Below are mean nearest-neighbour distance and surface energy for 15 films with (110) faces. All numbers come from our own PET-OMAD-S calculations in UPET.

```
crystal	crystal structure	film	mean nearest-neighbour distance (Å)	surface energy (J/m²)
ZnMoO4(110)	P2/c	10.8 Å	1.8253	0.64
ZrN(110)	rock salt	6.5 Å	2.1535	2.88
TiSi(110)	rock salt	5.3 Å	2.4738	2.10
Ti3Pd5(110)	P4/mmm	7.0 Å	2.5869	1.61
AlAs(110)	zinc blende	4.1 Å	2.4052	0.68
CdTe(110)	zinc blende	11.6 Å	2.7755	0.26
TiAl2Ag(110)	P4/mmm	8.1 Å	2.7592	1.52
TaW3(110)	Fm-3m	6.7 Å	2.6916	3.36
V(110)	bcc	10.5 Å	2.4782	2.44
ZnSe(110)	zinc blende	10.0 Å	2.4009	0.40
TiPtGe(110)	half-Heusler	8.5 Å	2.5050	2.01
HfTiN2(110)	P4/mmm	6.6 Å	2.1302	1.35
HfTiSi4(110)	F222	6.3 Å	2.4996	2.25
Hf3TiC2N2(110)	P4mm	6.8 Å	2.1622	1.62
Cu(110)	fcc	18.9 Å	2.4880	1.96
```

CdTe(110) has the largest mean nearest-neighbour distance in the table, at 2.7755 Å, and ZnMoO4(110) the smallest, at 1.8253 Å. We find no clear link between the mean nearest-neighbour distance and the surface energy for these crystals. ZrN(110) and HfTiN2(110) have nearly the same mean nearest-neighbour distance (2.1535 Å and 2.1302 Å), but their surface energy differs clearly: 2.88 J/m² against 1.35 J/m².